The following table gives calculated values for the lattice parameter a and density of 6 crystals of space group Aea2. The calculations were carried out in MACE 0.3.16 with MACE-MPA-0. Only the mean atomic mass is not a calculated quantity here, as it follows from the formula.

\begin{tabular}{lrrr}
\hline
crystal & a (Å) & density (g/cm³) & mean atomic mass (u) \\
\hline
Si2CN4 & 5.55 & 2.161 & 17.74 \\
In2AuSb2 & 6.48 & 8.491 & 134.03 \\
In2AuSn2 & 6.51 & 8.552 & 132.81 \\
AuSn2Sb2 & 6.54 & 8.483 & 135.58 \\
AuBi2Sb2 & 6.68 & 9.900 & 171.69 \\
SrS3 & 6.89 & 2.906 & 45.95 \\
\hline
\end{tabular}

When we compare density and mean atomic mass, we find that the two tend to rise together: a higher density mostly goes with a higher mean atomic mass. The tendency does not hold for every pair. Compare In2AuSn2 and AuSn2Sb2: In2AuSn2 has the higher density (8.552 g/cm³ against 8.483 g/cm³), while its mean atomic mass is lower (132.81 u against 135.58 u). A useful relation for what follows: density equals mean atomic mass over volume per atom. For a mass in u and a volume in Å³, we multiply by 1.6605 to express the density in g/cm³.